**Computed band gaps of crystals of space group Cm that contain oxygen**

For 8 crystals of space group Cm that contain oxygen, the band gaps given below were calculated with PBEsol using GPAW. The geometries used here come from an earlier relaxation with LDA. The mean atomic mass is given by the composition alone and requires no calculation of the crystal.

| crystal | band gap (eV) | mean atomic mass (u) |
|---|---|---|
| Y2HfSiO7 | 4.7 | 45 |
| Y4ZrHfSi2O14 | 4.7 | 41 |
| Ge4SN4O | 2.7 | 39 |
| MgZnO2 | 1.9 | 30 |
| Ga2Cd3GeO8 | 0.5 | 48 |
| MgCd2O3 | 0.4 | 50 |
| GaInCd3SnO8 | 0.3 | 55 |
| In2Cd3GeO8 | 0.3 | 55 |

The mean band gap is 0.4 eV for the 4 crystals that contain cadmium and 3.5 eV for all other crystals in the table. Where the mean atomic mass is higher, the band gap is usually smaller. Y2HfSiO7 has a higher mean atomic mass than MgZnO2 (45 u against 30 u), yet its band gap is larger, at 4.7 eV against 1.9 eV.